### Volume per atom, formation energy and maximum atomic spin moment of crystals of space group Pmma

The volume per atom, formation energy and maximum atomic spin moment of 7 crystals of space group Pmma were computed at the PBE level with VASP. The table below collects the results. The mean atomic mass followed from the formula and was not part of the calculated results.

| crystal | mean atomic mass (u) | volume per atom (Å³) | formation energy (eV/atom) | max. spin moment of an atom (μB) |
|---|---|---|---|---|
| Fe2NiCuPt4 | 126.8 | 13.9 | -0.19 | 3.2 |
| MnZn5Ir6C3 | 104.7 | 12.6 | 0.17 | 2.3 |
| Co2AuGe2 | 92.0 | 14.5 | -0.07 | 0.1 |
| LaCrGa4 | 78.3 | 19.4 | -0.32 | 2.2 |
| CaGa4Fe | 62.5 | 17.9 | -0.30 | 0.8 |
| LaAl4Co | 51.0 | 18.2 | -0.52 | 0.0 |
| NbCr5B3 | 42.8 | 10.2 | -0.34 | 0.0 |

As a tendency, the mean atomic mass was higher for crystals with a larger maximum atomic spin moment. Against this tendency, the mean atomic mass of LaCrGa4 (78.3 u) was lower than that of Co2AuGe2 (92.0 u), even though its maximum atomic spin moment was larger (2.2 μB against 0.1 μB).